# Maximum shift of a host atom, defect formation energy, outward shift of the neighbours and density of states near the Fermi level in point defects in crystals that contain niobium

The values in the following table are the maximum shift of a host atom, defect formation energy, outward shift of the neighbours and density of states near the Fermi level of 9 point defects in crystals that contain niobium. I obtained them from PBEsol calculations carried out in the unnamed plane-wave code.

| crystal | crystal structure | defect | max. shift of a host atom (Å) | defect formation energy (eV) | mean outward shift of neighbours (Å) | DOS within 0.4 eV of the Fermi level (states/eV per atom) |
|---|---|---|---|---|---|---|
| Sr3NbAl2O9 | P-3m1 | Sr-on-Al antisite, cell of 45 atoms | 0.601 | 7.45 | 0.2 | 0.4 |
| NbWSe2S2 | – | W vacancy, sheet, cell of 35 atoms | 0.275 | 5.12 | 0.0 | 0.5 |
| Nb2VSi6 | C222 | Nb vacancy, cell of 35 atoms | 0.180 | 3.83 | −0.1 | 0.4 |
| TiNbSi4 | F222 | Ti vacancy, cell of 35 atoms | 0.132 | 4.12 | 0.0 | 0.3 |
| TiTa2Nb2N5 | I4/mmm | N vacancy (next to 1 Nb, 4 Ta and 1 Ti), cell of 49 atoms | 0.131 | 1.14 | −0.1 | 0.4 |
| NbVC2 | R-3m | Nb vacancy, cell of 27 atoms | 0.125 | 4.79 | 0.0 | 0.4 |
| Nb15In | Pm-3m | In-on-Nb antisite (site 2 of 4), cell of 32 atoms | 0.122 | −0.15 | 0.0 | 1.0 |
| Nb4C3 | R-3m | C vacancy (site 2 of 2), cell of 27 atoms | 0.049 | −0.38 | 0.0 | 0.5 |
| Ta3Nb4VN8 | Cm | V-on-Nb antisite (site 4 of 4), cell of 32 atoms | 0.046 | 0.31 | 0.0 | 0.1 |

No crystal here exceeds the defect formation energy of the Sr-on-Al antisite in Sr3NbAl2O9, which is 7.45 eV, and none falls below that of the C vacancy in Nb4C3, which is −0.38 eV. A larger maximum shift of a host atom mostly goes with a higher defect formation energy in this table. The defect formation energy of the Nb vacancy in Nb2VSi6 is lower than that of the Nb vacancy in NbVC2 (3.83 eV against 4.79 eV), even though the Nb vacancy in Nb2VSi6 has the larger maximum shift of a host atom (0.180 Å against 0.125 Å). The defect energies are for neutral defects, with atoms exchanged with the pure elements.